I calculated the substitution energy, change in volume per atom and distance to the site's neighbours for 11 point defects in crystals that contain thorium with PBEsol, using the unnamed code, and put the results in the table below.

| crystal | crystal structure | defect | substitution energy (eV) | change in volume (%) | mean distance to neighbours (Å) |
|---|---|---|---|---|---|
| ThRh2Si2 | I4/mmm | Al-doped, cell of 25 atoms | 0.7 | 0.82 | 2.466 |
| Th5Bi3 | P6_3/mcm | Sr-doped, cell of 32 atoms | 0.1 | 0.12 | 3.298 |
| ThRu2Ge2 | I4/mmm | Si-doped, cell of 25 atoms | -0.7 | -0.55 | 2.403 |
| ThPd | Pnma | Au-doped, cell of 32 atoms | 0.2 | 0.51 | 3.049 |
| ThIr | Cmcm | Zn-doped, cell of 24 atoms | 1.4 | 0.83 | 3.027 |
| ThOs2Si2 | I4/mmm | Co-doped, cell of 25 atoms | -0.2 | -0.97 | 2.341 |
| ThGa2 | P6/mmm | Y-doped, cell of 24 atoms | -0.1 | -0.67 | 3.190 |
| ThAl2Au2 | P4/nmm | Ag-doped, cell of 30 atoms | 1.2 | 0.15 | 2.557 |
| ThCoSn | P-62m | Ga-doped, cell of 27 atoms | 0.0 | -1.16 | 3.000 |
| Th3B2C3 | P2/m | O-doped, cell of 32 atoms | -2.0 | -0.61 | 1.384 |
| ThAl8Pd4 | I4/mmm | Ag-doped, cell of 26 atoms | 1.6 | 0.90 | 2.718 |

- Going up in change in volume per atom, the substitution energy mostly goes up as well: a larger change in volume per atom tends to come with a higher substitution energy.
- It doesn't hold for Si-doped ThRu2Ge2 and Ga-doped ThCoSn. With -0.55 % against -1.16 %, Si-doped ThRu2Ge2 has the larger change in volume per atom of the two, yet its substitution energy (-0.7 eV) is lower than that of Ga-doped ThCoSn (0.0 eV).
- At the top end for substitution energy is Ag-doped ThAl8Pd4 with 1.6 eV. At the bottom is O-doped Th3B2C3 with -2.0 eV.

Note on the defects: they are neutral, and the reference for added or removed atoms is the pure elements.